For 7 potassium vacancies, the defect formation energy, outward shift of the neighbours and maximum shift of a host atom given below were calculated with LDA using VASP 6.6.1.

```
crystal   crystal structure                       defect  defect formation energy (eV)  mean outward shift of neighbours (Å)  max. shift of a host atom (Å)
KSc3VP4               P-43m  K vacancy, cell of 35 atoms                         2.041                                -0.126                          0.133
KFe2As2              I4/mmm  K vacancy, cell of 24 atoms                         1.937                                -0.022                          0.093
K2MoCl6               Fm-3m  K vacancy, cell of 35 atoms                         3.555                                 0.011                          0.063
K2TaNbO6             P4/mmm  K vacancy, cell of 29 atoms                         4.897                                 0.029                          0.061
KLaTi2O6             P4/mmm  K vacancy, cell of 39 atoms                         4.609                                 0.035                          0.039
RbKSn2O3               R-3m  K vacancy, cell of 27 atoms                         2.844                                 0.178                          0.178
CsKO           half-Heusler  K vacancy, cell of 47 atoms                         1.067                                 0.599                          0.599
```

The maximum shift of a host atom and the defect formation energy tend to move in opposite directions: a larger maximum shift of a host atom usually means a lower defect formation energy. The K vacancy in RbKSn2O3 and the K vacancy in KFe2As2 go against this tendency: the K vacancy in RbKSn2O3 has the larger maximum shift of a host atom (0.178 Å against 0.093 Å), yet its defect formation energy, 2.844 eV, is higher than that of the K vacancy in KFe2As2, 1.937 eV. Of all entries, the K vacancy in CsKO has the largest maximum shift of a host atom (0.599 Å) and the K vacancy in KLaTi2O6 has the smallest (0.039 Å). All defects here carry no charge. Their energies assume that atoms are exchanged with the pure elements.